Data for silver-doped crystals: substitution energy, change in volume per atom and density of states near the Fermi level

Values of substitution energy, change in volume per atom and density of states near the Fermi level are given for 13 silver-doped crystals. They were obtained from r2SCAN calculations run in the unnamed plane-wave code.

```
crystal    crystal structure                      defect  substitution energy (eV)  change in volume (%)  DOS within 0.4 eV of the Fermi level (states/eV per atom)
Ti4O5                   I4/m  Ag-doped, cell of 36 atoms                     4.535                   2.4                                                        0.3
CoNi4Si10               Immm  Ag-doped, cell of 30 atoms                     3.941                   4.0                                                        0.2
LaCuO3                  R-3c  Ag-doped, cell of 40 atoms                     2.175                   2.3                                                        0.2
Pt2Si                 I4/mmm  Ag-doped, cell of 24 atoms                     1.830                   0.9                                                        0.3
AlPt                   P2_13  Ag-doped, cell of 32 atoms                     1.778                   0.6                                                        0.1
VIr3                  I4/mmm  Ag-doped, cell of 32 atoms                     1.579                   0.7                                                        0.7
In3Pd2                 P-3m1  Ag-doped, cell of 30 atoms                     1.251                   0.8                                                        0.3
AlCu                    C2/m  Ag-doped, cell of 30 atoms                     0.784                   1.8                                                        0.2
SrNi2Ge             P6_3/mmc  Ag-doped, cell of 32 atoms                     0.740                   1.5                                                        0.6
AlPt3                 P4/mbm  Ag-doped, cell of 32 atoms                     0.684                   0.4                                                        0.5
InPd               CsCl type  Ag-doped, cell of 32 atoms                     0.302                  −0.6                                                        0.3
CaPd5                 P6/mmm  Ag-doped, cell of 36 atoms                     0.196                   0.5                                                        0.8
Cd2SnSeS2               I4mm  Ag-doped, cell of 30 atoms                     0.079                  −2.5                                                        0.1
```

A larger change in volume per atom mostly goes with a higher substitution energy in these crystals. The trend does not hold for Ag-doped SrNi2Ge relative to Ag-doped AlPt: change in volume per atom 1.5 % against 0.6 %, substitution energy 0.740 eV against 1.778 eV. The crystal with the larger change in volume per atom thus has the lower substitution energy. The change in volume per atom is largest for Ag-doped CoNi4Si10 and smallest for Ag-doped Cd2SnSeS2, at 4.0 % and −2.5 % respectively.

Energies are for neutral defects. Atoms removed or added are exchanged with the pure elements.